For 8 crystals of space group I4/m that contain oxygen, the table gives the maximum atomic spin moments as calculated with HSE06 in VASP. The geometries come from an earlier relaxation with r2SCAN. The mean atomic mass is not a result of the calculations but follows directly from the formula.

```
crystal,mean atomic mass (u),max. spin moment of an atom (μB)
Sr2NiSO6,36.20,1.77
Sr2NiSeO6,40.89,1.75
Sr2TiRuO6,42.02,1.50
Sr2NiMoO6,42.59,1.73
Sr2NiTeO6,45.75,1.75
Sr2CuTeO6,46.24,0.76
Sr2NbRuO6,46.52,0.83
Sr2RuSnO6,49.10,1.56
```

No crystal here exceeds Sr2NiSO6 in maximum atomic spin moment, and none falls below Sr2CuTeO6. Crystals with a larger maximum atomic spin moment tend to have a lower mean atomic mass, though not without exception. Sr2NiTeO6 and Sr2TiRuO6 depart from this pattern. The maximum atomic spin moment is larger for Sr2NiTeO6 (1.75 μB) than for Sr2TiRuO6 (1.50 μB), yet the mean atomic mass of Sr2NiTeO6, at 45.75 u, is higher than the 42.02 u found for Sr2TiRuO6. For Sr2NiSO6 and Sr2NiTeO6, the maximum atomic spin moment is almost the same (1.77 μB and 1.75 μB), while the mean atomic mass is 36.20 u for the first and 45.75 u for the second. Taking the 4 crystals that contain nickel as a group, their mean maximum atomic spin moment is 1.75 μB, against 1.16 μB for all others.